# Worked example: effective hole mass, effective electron mass and band gap of crystals that contain iodine

The table below lists the effective hole mass, effective electron mass and band gap of 7 crystals that contain iodine, all calculated with r2SCAN+D3(BJ) in GPAW 26.7.0. Before these calculations, the crystal structures had been relaxed with PBE+D3(BJ).

```
crystal    structure  hole mass (mₑ)  electron mass (mₑ)  band gap (eV)
CdHgI4         P-4m2             0.6                0.26            1.9
BiIO          P4/nmm             0.6                0.30            2.0
GaSbI3Cl3         P3             1.1                0.76            2.0
SbAsI3Cl3         P3             1.5                1.23            2.7
Cs3HI2        P4/mmm             2.3                0.80            3.4
Na3HI2        P4/mmm             1.4                0.67            4.3
Be4I5Br3          P1             2.7                0.82            4.7
```

As a rule, effective hole mass and effective electron mass move together in this table. A larger effective hole mass tends to come with a larger effective electron mass, though not in every case. An exception appears with Cs3HI2 and SbAsI3Cl3. Although Cs3HI2 has the larger effective hole mass (2.3 mₑ against 1.5 mₑ), its effective electron mass of 0.80 mₑ is smaller than the 1.23 mₑ of SbAsI3Cl3. Of all the crystals listed, SbAsI3Cl3 has the largest effective electron mass, 1.23 mₑ, while CdHgI4 has the smallest, 0.26 mₑ.